# A table of density and volume per atom for crystals of space group P6/mmm

We calculated the density and volume per atom of 11 crystals of space group P6/mmm with MACE-MPA-0, using MACE. The results are shown in the table below. The mean atomic mass is not a result of the calculations. It follows directly from the chemical formula.

| crystal | density (g/cm³) | volume per atom (Å³) | mean atomic mass (u) |
|---|---|---|---|
| KCo2Hg9 | 10.8 | 25.065 | 164 |
| YMn6Sn6 | 7.8 | 18.532 | 87 |
| WSi2 | 9.6 | 13.767 | 80 |
| YMn6Ge2Sn4 | 7.8 | 16.971 | 80 |
| SrZrRu6Si4 | 7.6 | 16.391 | 75 |
| HfCo6Ge6 | 9.3 | 13.316 | 74 |
| CoGe | 8.0 | 13.711 | 66 |
| CaZn2 | 4.3 | 22.066 | 57 |
| AlCo | 5.2 | 13.818 | 43 |
| VP2 | 4.7 | 13.408 | 38 |
| Sc2O3 | 3.0 | 15.239 | 28 |

The crystal with the highest density is KCo2Hg9 (10.8 g/cm³), and the one with the lowest density is Sc2O3 (3.0 g/cm³). Comparing any two crystals in the table, the one with the higher density will usually have the higher mean atomic mass too. This is a general pattern rather than a rule without exceptions. One exception is given by HfCo6Ge6 and YMn6Sn6, with values of density of 9.3 g/cm³ and 7.8 g/cm³ and values of mean atomic mass of 74 u and 87 u. Here the crystal with the higher density, HfCo6Ge6, has the lower mean atomic mass. Although the atoms in YMn6Sn6 are heavier than those in HfCo6Ge6, YMn6Sn6 is still the less dense of the two. This follows from density being the mean atomic mass divided by the volume per atom: in YMn6Sn6 each atom takes up 18.532 Å³, compared with 13.316 Å³.